# Surface energy and mean nearest-neighbour distance for films with (111) faces

Calculated values of surface energy and mean nearest-neighbour distance are reported here for 10 films with (111) faces. They were obtained with SevenNet 0.13.0 at the SevenNet-l3i5 level.

| crystal | crystal structure | film | surface energy (J/m²) | mean nearest-neighbour distance (Å) |
|---|---|---|---|---|
| FeNi3(111) | Cu3Au type | 8.1 Å | 1.874 | 2.47 |
| Ni3Ge(111) | Cu3Au type | 6.1 Å | 1.482 | 2.48 |
| Fe3Pt(111) | Cu3Au type | 8.5 Å | 1.577 | 2.48 |
| Cu(111) | fcc | 10.3 Å | 1.385 | 2.55 |
| FePd3(111) | Cu3Au type | 8.8 Å | 1.291 | 2.60 |
| Cu3Au(111) | Cu3Au type | 6.5 Å | 1.086 | 2.62 |
| Mg2Si(111) | antifluorite | 7.3 Å | 0.465 | 2.71 |
| TiPd3(111) | Cu3Au type | 6.7 Å | 1.240 | 2.71 |
| In2Pt(111) | antifluorite | 7.5 Å | 0.607 | 2.78 |
| Sr3Ca(111) | Cu3Au type | 3.4 Å | 0.244 | 4.17 |

The surface energy and the mean nearest-neighbour distance are inversely correlated in this set: a higher surface energy is mostly accompanied by a smaller mean nearest-neighbour distance. TiPd3(111) and Cu3Au(111) depart from this trend: TiPd3(111) has the higher surface energy (1.240 J/m² against 1.086 J/m²), yet its mean nearest-neighbour distance is larger (2.71 Å against 2.62 Å). Across the table, the surface energy is highest for FeNi3(111) (1.874 J/m²) and lowest for Sr3Ca(111) (0.244 J/m²).